### Point defects in crystals that contain scandium compared by change in volume per atom and distance to the site's neighbours

The change in volume per atom and distance to the site's neighbours shown here were calculated for 14 point defects in crystals that contain scandium with UPET at the PET-OMAD-S+D3(BJ) level.

| crystal | crystal structure | defect | change in volume (%) | mean distance to neighbours (Å) |
|---|---|---|---|---|
| Sc2CdO4 | R3m | Zn-doped, cell of 28 atoms | -2.7 | 1.997 |
| YScInN3 | I4mm | 3.7% O | 0.0 | 2.361 |
| YScGaN3 | P3m1 | 25% Ge | 0.0 | 2.136 |
| ScAlIn2N4 | Pm | 12.5% O | 0.1 | 2.128 |
| Sc2Al2In3N7 | R3m | 4.76% O | 0.2 | 2.260 |
| YSc2AlN4 | C2/m | 25% Zr, +1% biaxial strain in the (100) plane | 0.3 | 2.250 |
| Sc4In3N7 | C2/m | Cd-doped, cell of 28 atoms | 0.4 | 2.355 |
| Sc2AlInN4 | P2/m | Pb-doped, cell of 32 atoms | 1.1 | 2.259 |
| Y3Sc2InN6 | P3m1 | Sr-doped, cell of 36 atoms | 1.2 | 2.482 |
| ScAuSn | half-Heusler | 12.5% Y | 1.4 | 2.811 |
| Sc5AlN6 | C2/m | 16.7% C | 2.0 | 2.217 |
| Sc7AlN8 | C2/m | S-doped, cell of 32 atoms | 3.2 | 2.369 |
| YSc5GaN7 | Cm | 14.3% S | 6.9 | 2.459 |
| Ba2ScNbO6 | Fm-3m | 16.7% Cl | 10.6 | 2.473 |

ScAuSn with 12.5% Y and Zn-doped Sc2CdO4 mark the two ends of the range in distance to the site's neighbours, with 2.811 Å and 1.997 Å. In general, the change in volume per atom increases with the distance to the site's neighbours, though not in every case.

The trend does not always hold. YScInN3 with 3.7% O has a larger distance to the site's neighbours than Sc5AlN6 with 16.7% C (2.361 Å against 2.217 Å), yet its change in volume per atom is smaller: 0.0 % compared with 2.0 %. For Sr-doped Y3Sc2InN6 the distance to the site's neighbours is 2.482 Å, for Ba2ScNbO6 with 16.7% Cl it is 2.473 Å, almost the same. The change in volume per atom, by contrast, is 1.2 % for Sr-doped Y3Sc2InN6 and 10.6 % for Ba2ScNbO6 with 16.7% Cl.